**Calculated change in volume per atom and distance to the site's neighbours for point defects in crystals that contain magnesium**

Below are the change in volume per atom and distance to the site's neighbours of 8 point defects in crystals that contain magnesium. The calculations used rSCAN as implemented in VASP.

| crystal | crystal structure | defect | change in volume (%) | mean distance to neighbours (Å) |
|---|---|---|---|---|
| MgCd6Te6Se | Cm | 8.33% In | 1.3 | 2.859 |
| MgZn3Cd2O6 | P3m1 | Ag-doped, cell of 36 atoms | 1.7 | 2.239 |
| Mg2ZnCdS4 | R-3m | 6.25% Cl | 1.1 | 2.779 |
| Mg3PbTe2Se2 | R3m | Ag-doped, cell of 32 atoms | 0.0 | 2.913 |
| MgO | rock salt | 12.5% Bi | 15.7 | 2.360 |
| Mg | fcc | Li-doped, cell of 27 atoms | -0.6 | 3.153 |
| Mg3P2 | Ia-3 | As-doped, cell of 40 atoms | 0.5 | 2.628 |
| Mg3GaInO6 | R3m | P-doped, cell of 33 atoms | 4.6 | 2.414 |

There is a tendency for the change in volume per atom to be smaller when the distance to the site's neighbours is larger. MgCd6Te6Se with 8.33% In and As-doped Mg3P2 go against this tendency. MgCd6Te6Se with 8.33% In has the larger distance to the site's neighbours (2.859 Å against 2.628 Å), yet its change in volume per atom is larger: 1.3 % against 0.5 %. The change in volume per atom ranges from -0.6 % for Li-doped Mg to 15.7 % for MgO with 12.5% Bi.